For 19 crystals of space group Imm2 that contain arsenic, the lattice parameter a and minimum optical phonon frequency were calculated with PBEsol, using Quantum ESPRESSO. The results are collected in the following table. The mean atomic mass was not a result of the calculations. It followed directly from the formula.

| crystal | a (Å) | mean atomic mass (u) | min. optical phonon at Γ (cm⁻¹) |
|---|---|---|---|
| Al5AsP4 | 3.90 | 33.37 | 87.18 |
| Al3AsPN | 3.69 | 33.47 | 96.03 |
| Al2BAsP2 | 3.67 | 33.61 | 134.29 |
| Al3AsP2 | 3.92 | 36.30 | 106.24 |
| Al2GaAsP2 | 3.91 | 43.43 | 97.00 |
| Al3As2P | 3.96 | 43.63 | 92.43 |
| Al2BAs3 | 3.76 | 48.26 | 89.12 |
| Al2GaAs2P | 3.96 | 50.75 | 90.56 |
| Al2InAsP2 | 4.00 | 50.94 | 76.81 |
| Al3SbAsP | 4.08 | 51.43 | 69.45 |
| AlGa2As2P | 3.96 | 57.87 | 72.12 |
| Al2GaAs3 | 4.01 | 58.08 | 80.96 |
| Al3SbAs2 | 4.13 | 58.76 | 71.61 |
| AlIn2AsP2 | 4.11 | 65.58 | 66.03 |
| Ga3SbAsP | 4.06 | 72.80 | 56.57 |
| Al2GaSb2As | 4.24 | 73.69 | 61.54 |
| In3As2P | 4.25 | 87.55 | 51.52 |
| In3SbAsP | 4.36 | 95.35 | 39.81 |
| TiWAs2 | 3.33 | 95.39 | 139.94 |

- Where the lattice parameter a was larger, the minimum optical phonon frequency was mostly lower.
- One exception was Al3AsP2: its lattice parameter a was larger than that of Al2BAs3 (3.92 Å against 3.76 Å), yet its minimum optical phonon frequency, 106.24 cm⁻¹, was higher than the 89.12 cm⁻¹ of Al2BAs3.
- A further exception was Al3As2P. Its lattice parameter a (3.96 Å) was larger than that of Al5AsP4 (3.90 Å), yet its minimum optical phonon frequency (92.43 cm⁻¹) was higher than the 87.18 cm⁻¹ found for Al5AsP4.
- Of all the crystals listed, TiWAs2 had the highest minimum optical phonon frequency and In3SbAsP the lowest.

Such calculations left open whether all these crystals could be made. Some of them had never existed except on paper.